Computed distance to the site's neighbours and change in volume per atom of point defects in crystals that contain titanium

For 8 point defects in crystals that contain titanium, the table gives the distance to the site's neighbours and change in volume per atom, as calculated with MACE-MPA-0 in MACE.

| crystal | crystal structure | defect | mean distance to neighbours (Å) | change in volume (%) |
|---|---|---|---|---|
| Hf2TiN3 | P2_1/m | 12.5% Zr | 2.290 | 0.351 |
| BaTiO3 | P4mm | 25% Mg | 2.136 | 0.631 |
| TiTaSi2C4 | P3m1 | 12.5% P | 1.869 | -1.043 |
| TiNiSi4 | R-3m | Ge-doped, cell of 24 atoms | 2.552 | 1.137 |
| Ti3AlC2 | P6_3/mmc | Hf-doped, cell of 48 atoms | 2.176 | 1.000 |
| ZrHfTiN3 | P3m1 | 16.7% S | 2.640 | 7.695 |
| TiNbN2 | I4_1/amd | 6.25% S | 2.367 | 3.524 |
| TiTaCN | R3m | 25% P | 2.343 | 6.148 |

Change in volume per atom: maximum 7.695 % (ZrHfTiN3 with 16.7% S), minimum -1.043 % (TiTaSi2C4 with 12.5% P). In most cases, the crystal with the larger change in volume per atom also has the larger distance to the site's neighbours. This does not hold for TiTaCN with 25% P and Ge-doped TiNiSi4. The change in volume per atom of TiTaCN with 25% P, 6.148 %, exceeds the 1.137 % of Ge-doped TiNiSi4, but the distance to the site's neighbours of TiTaCN with 25% P is smaller: 2.343 Å against 2.552 Å. Mean change in volume per atom: 4.429 % for the 4 crystals that contain nitrogen, 0.431 % for the rest.